Below are 9 crystals that contain nickel with their maximum zone-centre phonon frequency without LO shift and longitudinal speed of sound. Each value was computed in MACE 0.3.16 at the MACE-MPA-0 level.

```
crystal            max. phonon at Γ, no LO shift (cm⁻¹)  longitudinal speed of sound (km/s)
FeCo7Ni8 (Fmmm)                                   278.1                               6.454
NbVNi6 (C2/m)                                     247.6                               6.338
InFeNiO4 (R3m)                                    524.4                               6.043
HfAlNi6 (P4/mmm)                                  288.0                               5.556
Co3NiTe4 (P2/m)                                   219.0                               4.157
NiCu4AgSn2 (Pm)                                   187.9                               4.056
SmGa2FeNi (I-4m2)                                 219.7                               3.687
CoNiSn8 (C222)                                    182.2                               3.464
ZnInNiBi (P3m1)                                   185.8                               3.198
```

In most cases, where the maximum zone-centre phonon frequency without LO shift is higher, the longitudinal speed of sound is higher. Compare InFeNiO4 and FeCo7Ni8. InFeNiO4 has the higher maximum zone-centre phonon frequency without LO shift, 524.4 cm⁻¹ against 278.1 cm⁻¹. Its longitudinal speed of sound, 6.043 km/s, is still lower than the 6.454 km/s of FeCo7Ni8. HfAlNi6 and NbVNi6 are another exception. HfAlNi6 has the higher maximum zone-centre phonon frequency without LO shift, 288.0 cm⁻¹ against 247.6 cm⁻¹. Yet its longitudinal speed of sound is lower, 5.556 km/s against 6.338 km/s.

Calculations of this kind do not show whether all of these crystals can be made. Some of them exist only on paper.